## A table of point defects in crystals that contain gallium with their gap between filled and empty levels and defect formation energy

We start from a table of 7 point defects in crystals that contain gallium. The columns give the gap between filled and empty levels and defect formation energy, which were obtained from PBEsol calculations run in Quantum ESPRESSO.

\begin{tabular}{lrrrr}
\hline
crystal & crystal structure & defect & gap between filled and empty levels (eV) & defect formation energy (eV) \\
\hline
GaAlP2 & Pmn2\_1 & P-on-Ga antisite, +1.5\% biaxial strain in the (001) plane, cell of 32 atoms & 0.000 & 2.60 \\
GaInP2 & P3m1 & Ga-on-In antisite, cell of 36 atoms & 0.642 & -0.48 \\
Al4GaP5 & Imm2 & Ga interstitial, cell of 31 atoms & 0.000 & 3.14 \\
AlGa2InO6 & R3 & Al-on-In antisite, cell of 40 atoms & 2.654 & -3.37 \\
AlGa2N3 & Cmc2\_1 & Al-on-Ga antisite (site 2 of 2), cell of 24 atoms & 2.699 & -1.75 \\
Ga2In4As3P3 & Cm & As-on-P antisite (site 3 of 3), cell of 24 atoms & 0.050 & -0.03 \\
ScGaCu2O4 & P-3m1 & Sc vacancy, cell of 31 atoms & 0.000 & 10.87 \\
\hline
\end{tabular}

Now compare defect formation energy with gap between filled and empty levels. On the whole, the crystals with a higher defect formation energy are the ones whose gap between filled and empty levels is smaller. Compare the Al-on-Ga antisite in AlGa2N3 and the Al-on-In antisite in AlGa2InO6. The Al-on-Ga antisite in AlGa2N3 has the higher defect formation energy, -1.75 eV against -3.37 eV. But its gap between filled and empty levels, 2.699 eV, is larger than the 2.654 eV of the Al-on-In antisite in AlGa2InO6. Splitting the table helps here. The 4 crystals that contain phosphorus average 0.173 eV in gap between filled and empty levels, while the rest average 1.784 eV.

These are neutral defects, and the energies count atoms as exchanged with the pure elements.